We calculate volume per atom and density for 18 crystals that contain tungsten with revPBE, using Quantum ESPRESSO, and list them below.

| crystal | volume per atom (Å³) | density (g/cm³) |
|---|---|---|
| WSi3C4 (P-43m) | 11.5 | 5.724 |
| Ba2ZnWO6 (Fm-3m) | 14.1 | 7.324 |
| WSiC2 (P-4m2) | 12.0 | 8.160 |
| WSi2 (I4/mmm) | 13.7 | 9.674 |
| W3SiC4 (P-43m) | 12.5 | 10.449 |
| NbWCN (P3m1) | 10.9 | 11.528 |
| WGe2 (I4/mmm) | 15.6 | 11.688 |
| Co2Ru4WMo (P-6m2) | 13.9 | 11.954 |
| NbWC (P4/nmm) | 13.3 | 12.009 |
| WN2 (P6_3/mmc) | 9.8 | 12.023 |
| WP (WC type) | 14.8 | 12.081 |
| WSi (CsCl type) | 14.4 | 12.229 |
| WC (zinc blende) | 13.1 | 12.447 |
| WMo2 (I4/mmm) | 16.0 | 12.993 |
| Nb3AlPtW3 (R3) | 16.7 | 13.062 |
| CoRu2W (P-6m2) | 14.0 | 13.185 |
| WC (WC type) | 10.6 | 15.335 |
| WN (WC type) | 10.4 | 15.732 |

In this set, densities do not follow volumes per atom in any clear way. For density in g/cm³, take the ratio of mean atomic mass to volume per atom, in u and Å³, and multiply it by 1.6605. At the top in volume per atom stands Nb3AlPtW3 with 16.7 Å³, at the bottom WN2 with 9.8 Å³. Compare Ba2ZnWO6 and CoRu2W. Their volumes per atom nearly match at 14.1 Å³ and 14.0 Å³, while their densities stand clearly apart at 7.324 g/cm³ and 13.185 g/cm³. Some of these crystals exist only on paper. Whether each can be made lies outside what these calculations show.